Values of shear modulus and elastic constant C44 for crystals of space group Fm-3m

This table covers 14 crystals of space group Fm-3m. For each it gives shear modulus and elastic constant C44, as calculated with PET-OMat-S using UPET.

```
crystal     shear modulus (GPa)  C44 (GPa)
FeCo6Pt                    87.1     127.51
Ba2MnMoO6                  60.3      72.17
AuPt7                      44.4      67.96
WMoO6                     118.1      67.68
Cs2NaCoF6                  16.2      23.25
Li6MnCl8                   17.0      21.28
Li3Hg                       8.0      19.27
ZrVF6                      31.7      12.21
K2PtCl6                     7.6       8.48
Cs2AgSbBr6                  7.5       8.18
Rb2PtCl6                    7.3       8.16
Cs2PtCl6                    6.8       7.52
VMoCl2F6                   16.6       4.22
BaMnF6                     14.2       4.21
```

Most pairs of crystals follow one pattern. The one with the higher shear modulus also has the higher elastic constant C44. An exception is VMoCl2F6. It has a higher shear modulus than K2PtCl6 (16.6 GPa and 7.6 GPa), yet a lower elastic constant C44 (4.22 GPa and 8.48 GPa).